## Calculated density of states near the Fermi level, surface energy and work function of films with (100) faces

For 8 films with (100) faces, the table gives the density of states near the Fermi level, surface energy and work function as calculated with PBEsol in the unnamed code.

```json
[
  {"crystal": "Li2InSbSe4(100)", "crystal structure": "I-4m2", "film": "11.1 Å", "DOS within 0.2 eV of the Fermi level (states/eV per atom)": 0.049, "surface energy (J/m²)": 0.2, "work function (eV)": 4.75},
  {"crystal": "Gd2CuO4(100)", "crystal structure": "I4/mmm", "film": "3.9 Å", "DOS within 0.2 eV of the Fermi level (states/eV per atom)": 0.232, "surface energy (J/m²)": 1.2, "work function (eV)": 4.76},
  {"crystal": "RuB2(100)", "crystal structure": "Pmmn", "film": "14.3 Å", "DOS within 0.2 eV of the Fermi level (states/eV per atom)": 0.257, "surface energy (J/m²)": 2.9, "work function (eV)": 5.10},
  {"crystal": "Ca2CuCl2O2(100)", "crystal structure": "I4/mmm", "film": "7.6 Å", "DOS within 0.2 eV of the Fermi level (states/eV per atom)": 0.369, "surface energy (J/m²)": 0.8, "work function (eV)": 5.11},
  {"crystal": "ThPt2B2C(100)", "crystal structure": "I4/mmm", "film": "3.8 Å", "DOS within 0.2 eV of the Fermi level (states/eV per atom)": 0.488, "surface energy (J/m²)": 2.0, "work function (eV)": 4.47},
  {"crystal": "BaPtSi3(100)", "crystal structure": "I4mm", "film": "4.4 Å", "DOS within 0.2 eV of the Fermi level (states/eV per atom)": 0.574, "surface energy (J/m²)": 1.0, "work function (eV)": 3.55},
  {"crystal": "YPd2Ge2(100)", "crystal structure": "I4/mmm", "film": "6.3 Å", "DOS within 0.2 eV of the Fermi level (states/eV per atom)": 0.776, "surface energy (J/m²)": 1.5, "work function (eV)": 4.27},
  {"crystal": "Nb8Sn(100)", "crystal structure": "I4/mmm", "film": "9.8 Å", "DOS within 0.2 eV of the Fermi level (states/eV per atom)": 1.228, "surface energy (J/m²)": 2.7, "work function (eV)": 3.94}
]
```

The work function tends to fall as the density of states near the Fermi level rises. Ca2CuCl2O2(100) and Li2InSbSe4(100) run against this tendency. Ca2CuCl2O2(100) has the higher density of states near the Fermi level, 0.369 states/eV per atom against 0.049 states/eV per atom, but its work function, 5.11 eV, is larger than the 4.75 eV of Li2InSbSe4(100). In the table, Nb8Sn(100) has the highest density of states near the Fermi level, at 1.228 states/eV per atom, and Li2InSbSe4(100) has the lowest density of states near the Fermi level, at 0.049 states/eV per atom.